**Computed volume per atom and density for crystals that contain carbon**

Calculated values of volume per atom and density for 8 crystals that contain carbon are collected in the table. The calculations used rev-vdW-DF2 in VASP. Only the formula is needed for the mean atomic mass, so this column is not a calculated result.

| crystal | structure | volume per atom (Å³) | density (g/cm³) | mean atomic mass (u) |
|---|---|---|---|---|
| GePb4C3 | Pmm2 | 21.960 | 8.861 | 117.2 |
| Ta4Ge3Pb4C5 | P3m1 | 19.820 | 9.585 | 114.4 |
| Ti2CS2 | I4/mmm | 17.405 | 3.279 | 34.4 |
| BaLaC12 | P4/mmm | 14.928 | 3.340 | 30.0 |
| HfSi3SnC3 | R3m | 13.829 | 6.266 | 52.2 |
| TaW2C3 | Amm2 | 10.779 | 15.011 | 97.4 |
| CO | rock salt | 7.794 | 2.984 | 14.0 |
| CO2 | fluorite | 7.494 | 3.250 | 14.7 |

On the whole, the crystals with a higher mean atomic mass are also those with a larger volume per atom, with some exceptions. Compare TaW2C3 with Ti2CS2: TaW2C3 has the higher mean atomic mass, 97.4 u against 34.4 u, and still its volume per atom (10.779 Å³) is smaller than that of Ti2CS2 (17.405 Å³). With 21.960 Å³, GePb4C3 has the largest volume per atom in the table, while CO2 has the smallest, 7.494 Å³.